The minimum optical phonon frequency and elastic constant C13 shown for these 18 crystals of space group P-6m2 are calculated values, obtained with SevenNet-l3i5 in SevenNet.

| crystal | min. optical phonon at Γ (cm⁻¹) | C13 (GPa) |
|---|---|---|
| Al3Cu3Pt2 | -56.9 | 79.2 |
| Sc2CoGeN4 | 69.5 | 140.1 |
| ZrCo6Si3Ge3 | -37.1 | 111.0 |
| BaSrHf2S6 | -95.5 | 18.4 |
| CoPd2RuGe2 | 77.6 | 147.6 |
| Ni4PtGe | -67.0 | 81.0 |
| Na2MnZnO4 | -64.6 | 39.6 |
| TiCo6SiGe5 | 39.4 | 115.6 |
| Y6ZnAg | -79.6 | 41.1 |
| Sc2CuSiN4 | 92.9 | 129.8 |
| Pd8SiGe3 | 39.2 | 120.4 |
| EuAl9CoPd | 29.9 | 62.1 |
| Zn3AsP | -41.2 | 32.4 |
| Ta2Nb2CN3 | 79.4 | 277.6 |
| TaMoC2 | 145.6 | 140.8 |
| TaCo6W | 72.8 | 212.4 |
| HfPd4Ge | -37.6 | 101.6 |
| W2MoN3 | 58.8 | 282.7 |

BaSrHf2S6 has the lowest minimum optical phonon frequency in the set, -95.5 cm⁻¹, while that of TaMoC2 is the highest, at 145.6 cm⁻¹. In most rows, elastic constant C13 and minimum optical phonon frequency move together: a higher elastic constant C13 usually comes with a higher minimum optical phonon frequency. W2MoN3 and Sc2CuSiN4 do not fit the pattern. The elastic constant C13 of W2MoN3, 282.7 GPa, is higher than that of Sc2CuSiN4, 129.8 GPa, but its minimum optical phonon frequency is lower: 58.8 cm⁻¹ versus 92.9 cm⁻¹. Those that contain tantalum, 3 in all, reach a mean minimum optical phonon frequency of 99.3 cm⁻¹, while the remaining crystals average -4.8 cm⁻¹. In the table, negative phonon frequencies stand for imaginary ones. An imaginary frequency means the structure is not stable in this form.